The table below lists the mean nearest-neighbour distance and density of 8 crystals with the cubic perovskite structure that contain fluorine, as calculated with PET-MAD-S 1.6 in UPET. The column of mean atomic masses is derived from the formulas and not from the calculations.

```
crystal,mean nearest-neighbour distance (Å),density (g/cm³),mean atomic mass (u)
ZnTlF3,2.229,7.78,65
CsCdF3,2.422,5.61,60
MgHgF3,2.162,7.35,56
ZnAgF3,2.156,6.05,46
KPdF3,2.297,4.40,41
MgAgF3,2.115,5.27,38
MgCuF3,2.080,4.24,29
KCaF3,2.387,2.64,27
```

- On the whole, crystals with a higher density also have a higher mean atomic mass.
- One exception is MgHgF3. Its density of 7.35 g/cm³ exceeds the 5.61 g/cm³ of CsCdF3, while its mean atomic mass, at 56 u, is lower than that of CsCdF3, at 60 u.
- One might expect CsCdF3, with its heavier atoms, to be the denser of the two. It is not, because each atom takes up more room: 17.895 Å³ as against 12.730 Å³ for MgHgF3. As density equals mean atomic mass divided by volume per atom, this is the whole explanation.